**Formation energies of crystals of four elements: calculated values**

Using VASP at the PBEsol level, the formation energies were worked out for 11 crystals of four elements, as the table shows. Unlike the other columns, the mean atomic mass required no calculation beyond the formula.

```
crystal            mean atomic mass (u)  formation energy (eV/atom)
LiH2ClO (Cmcm)                    12.08                      -1.436
Fe5CoNi2B8 (Pm)                   33.88                      -0.432
YScGa4N6 (Cm)                     41.40                      -0.946
BaLaFe2O6 (R32)                   48.39                      -2.272
AlIn2AsN4 (I-4)                   48.45                      -0.077
ZrGa2PbO6 (R32)                   53.39                      -2.044
KScHf2O6 (P4/mmm)                 53.70                      -3.072
Zr2Hf3NO4 (R3m)                   79.59                      -2.292
ZnCd4Te4Se (R3m)                 110.44                      -0.402
ZrHf3Sn2O2 (C2)                  112.01                      -1.417
Sr2InTlHg4 (R-3m)                162.10                      -0.451
```

In this table, the formation energy and the mean atomic mass showed no clear relation to each other. Among the 6 crystals that contain oxygen, the formation energy averaged -2.089 eV/atom, against -0.462 eV/atom among the rest.

Calculations of this kind did not show whether all of these crystals could actually be made, and some of them existed only on paper.